### Table of electron affinity, minimum direct gap and ionisation energy for films with (11-20) faces

The table lists the electron affinity, minimum direct gap and ionisation energy of 12 films with (11-20) faces, calculated with HSE06 in VASP 6.6.1. The structures had been relaxed beforehand with PBE.

| crystal | crystal structure | film | electron affinity (eV) | minimum direct gap (eV) | ionisation energy (eV) |
|---|---|---|---|---|---|
| GaInSb2(11-20) | R3m | 11.4 Å | 3.88 | 1.0 | 4.90 |
| SiGe(11-20) | R-3m | 9.9 Å, H-capped | 3.34 | 1.6 | 4.96 |
| Al2GaSb3(11-20) | P3m1 | 8.8 Å | 3.84 | 1.8 | 5.20 |
| GaIn2SbP2(11-20) | P3m1 | 8.5 Å | 3.70 | 1.5 | 5.23 |
| GaAlAs2(11-20) | R3m | 8.1 Å | 3.82 | 2.1 | 5.59 |
| ScCuS2(11-20) | P3m1 | 5.6 Å | 3.60 | 2.2 | 5.64 |
| Al2BAs3(11-20) | P3m1 | 3.8 Å | 3.63 | 2.3 | 5.94 |
| NaCuCl2(11-20) | P3m1 | 6.1 Å | 2.23 | 4.0 | 6.08 |
| AlP(11-20) | wurtzite | 11.7 Å | 3.65 | 2.6 | 6.26 |
| Na3ICl2(11-20) | P-3m1 | 8.5 Å | 1.99 | 4.4 | 6.36 |
| NaAgBrCl(11-20) | R3m | 6.2 Å | 2.62 | 3.9 | 6.50 |
| ZnS(11-20) | R3m | 5.8 Å | 3.08 | 3.8 | 6.90 |

For electron affinity, the extremes were GaInSb2(11-20) at 3.88 eV and Na3ICl2(11-20) at 1.99 eV. On the whole, the electron affinity fell as the minimum direct gap rose, though not in every case. A counterexample was AlP(11-20) compared with SiGe(11-20). Its minimum direct gap of 2.6 eV exceeded the 1.6 eV of SiGe(11-20), but its electron affinity of 3.65 eV was larger than the 3.34 eV of SiGe(11-20).